This table covers 6 crystals that contain niobium. For each one it gives the mean nearest-neighbour distance, elastic constant C44, bulk modulus and shear modulus. We calculated these with optB88-vdW, using VASP.

| crystal | structure | mean nearest-neighbour distance (Å) | C44 (GPa) | bulk modulus (GPa) | shear modulus (GPa) |
|---|---|---|---|---|---|
| NbNiSi | half-Heusler | 2.456 | 71.01 | 175 | 66.82 |
| NbAlRu2 | Heusler | 2.677 | 107.76 | 232 | 114.53 |
| NbMo2 | I4/mmm | 2.759 | 79.16 | 234 | 95.64 |
| TaNbW2 | Heusler | 2.804 | 68.96 | 245 | 80.23 |
| NbRe2 | I4/mmm | 2.754 | 126.57 | 295 | 122.83 |
| NbIr3 | Cu3Au type | 2.784 | 235.40 | 314 | 196.58 |

Crystals with a higher elastic constant C44 mostly have a higher shear modulus as well. This is a trend, not a strict rule. The trend does not hold for NbNiSi and TaNbW2. NbNiSi has an elastic constant C44 of 71.01 GPa and TaNbW2 one of 68.96 GPa. Still, the shear modulus of NbNiSi is lower: 66.82 GPa against 80.23 GPa. The elastic constant C44 is highest for NbIr3, at 235.40 GPa. It is lowest for TaNbW2, at 68.96 GPa.